The table lists the density and volume per atom of 18 crystals of four elements. All values were calculated with PBE in VASP 6.6.1.

| crystal | structure | density (g/cm³) | volume per atom (Å³) |
|---|---|---|---|
| ZrTeO4F2 | Pmmm | 4.042 | 16.477 |
| MgZrAl2O6 | R32 | 4.558 | 9.673 |
| Ba2TiMoO6 | P4/mmm | 6.477 | 13.190 |
| HfCdSbN | P3m1 | 7.041 | 25.158 |
| Zr3Nb3C2N4 | P4mm | 7.518 | 11.641 |
| ZnPb2Se2S | Cm | 6.460 | 28.693 |
| MgAlGaS4 | R3m | 2.828 | 20.911 |
| Ba3Zr2Te3S4 | I4mm | 4.729 | 32.351 |
| GeBi2Te2Se2 | Pmm2 | 6.506 | 32.952 |
| GeSb2Te2Se2 | Imm2 | 5.666 | 30.535 |
| Mg3Hg4Se5S2 | R3m | 5.652 | 28.000 |
| GaInCu2O4 | P-3m1 | 6.064 | 12.857 |
| Zr4Ti3VSi8 | Pm | 5.024 | 16.197 |
| AlGa2InSb4 | P1 | 5.038 | 31.654 |
| Ga3InCu4O8 | P-3m1 | 6.040 | 12.133 |
| TiTa2Nb2N5 | R3m | 10.454 | 10.573 |
| Al3InSb2As2 | Cmm2 | 4.343 | 28.157 |
| NiCu3Ag2Sn2 | Pm | 9.145 | 15.944 |

The density and the volume per atom show no clear relation in this table. The density follows from two numbers: the mean atomic mass and the volume per atom. Mass in u divided by volume in Å³, times 1.6605, gives the density in g/cm³. Of all entries, GeBi2Te2Se2 shows the largest volume per atom (32.952 Å³). The smallest volume per atom belongs to MgZrAl2O6 (9.673 Å³).